Volume per atom, formation energy, Young's modulus and Poisson's ratio in a set of crystals that contain tellurium

This table holds calculated volume per atom, formation energy, Young's modulus and Poisson's ratio for 12 crystals that contain tellurium. The method was MACE-MPA-0+D3(BJ), run in MACE 0.3.16.

| crystal | structure | volume per atom (Å³) | formation energy (eV/atom) | Young's modulus (GPa) | Poisson's ratio |
|---|---|---|---|---|---|
| SnTeO4 | Cmmm | 13.55 | −1.47 | 155 | 0.352 |
| W2Mo2TeSe7 | Pm | 20.97 | −0.59 | 79 | 0.259 |
| Ga2TeSe | P3m1 | 26.86 | −0.44 | 46 | 0.250 |
| Ga2TeSe | P-6m2 | 27.04 | −0.45 | 48 | 0.242 |
| Zn2Be3Cd2Te7 | R3m | 27.26 | −0.27 | 52 | 0.339 |
| Al2TeSe | P-6m2 | 27.28 | −0.46 | 39 | 0.268 |
| Al5Ga2InTe3Se5 | Pm | 27.42 | −0.49 | 41 | 0.259 |
| ZnHg2Te2S | P3m1 | 29.95 | −0.18 | 24 | 0.404 |
| Zn2Cd2Te3Se | R3m | 30.28 | −0.38 | 40 | 0.353 |
| Zn2CdTe3 | Cmc2_1 | 30.68 | −0.37 | 46 | 0.343 |
| Li3NbTe3Se | R3m | 31.64 | −0.68 | 18 | 0.306 |
| SiBiTe3 | P-31m | 31.86 | −0.18 | 43 | 0.276 |

Here volume per atom and Young's modulus mostly move in opposite directions. A larger volume per atom usually comes with a lower Young's modulus. Compare Zn2CdTe3 and Al2TeSe. Zn2CdTe3 has the larger volume per atom, 30.68 Å³ against 27.28 Å³. But its Young's modulus, 46 GPa, is higher than the 39 GPa of Al2TeSe.

Likewise, compare SiBiTe3 with ZnHg2Te2S. With 31.86 Å³, SiBiTe3 has the larger volume per atom, while ZnHg2Te2S has 29.95 Å³. Still, the Young's modulus of SiBiTe3 is higher: 43 GPa, whereas ZnHg2Te2S has 24 GPa. Of all the crystals here, SiBiTe3 has the largest volume per atom: 31.86 Å³. At the other end sits SnTeO4, with 13.55 Å³.